**Crystals that contain vanadium, calculated density, formation energy and minimum optical phonon frequency**

The following table gives density, formation energy and minimum optical phonon frequency for 8 crystals that contain vanadium. These are calculated values, obtained with UPET at the PET-OMAD-S level. The mean atomic mass is derived from the formula, not from the calculations.

| crystal | density (g/cm³) | mean atomic mass (u) | formation energy (eV/atom) | min. optical phonon at Γ (cm⁻¹) |
|---|---|---|---|---|
| VSi2 (I4/mmm) | 4.738 | 36 | -0.537 | 302 |
| Ti2VMoN2 (Imm2) | 6.436 | 45 | -1.111 | 151 |
| VRuSi (half-Heusler) | 6.628 | 60 | -0.264 | 233 |
| Hf2NbVSi4 (Pmmm) | 8.133 | 77 | -0.416 | -106 |
| TaVSi2Ge2 (Cm) | 8.377 | 72 | -0.345 | 147 |
| VW3Si4 (Pmm2) | 10.441 | 89 | -0.188 | 86 |
| TaVC2 (P-6m2) | 10.829 | 64 | -0.492 | 181 |
| Hf2Ta3V3C8 (Pm) | 11.323 | 72 | -0.663 | 108 |

The data suggest that the minimum optical phonon frequency is generally lower for crystals with a higher mean atomic mass. This does not hold for every pair. VRuSi has the higher mean atomic mass (60 u against 45 u for Ti2VMoN2), yet its minimum optical phonon frequency is higher: 233 cm⁻¹ against 151 cm⁻¹. VSi2 shows the highest minimum optical phonon frequency in the table, at 302 cm⁻¹, whilst Hf2NbVSi4 shows the lowest, at -106 cm⁻¹. The phonon table reports imaginary frequencies as negative numbers. A structure showing such a value is not stable in the form considered.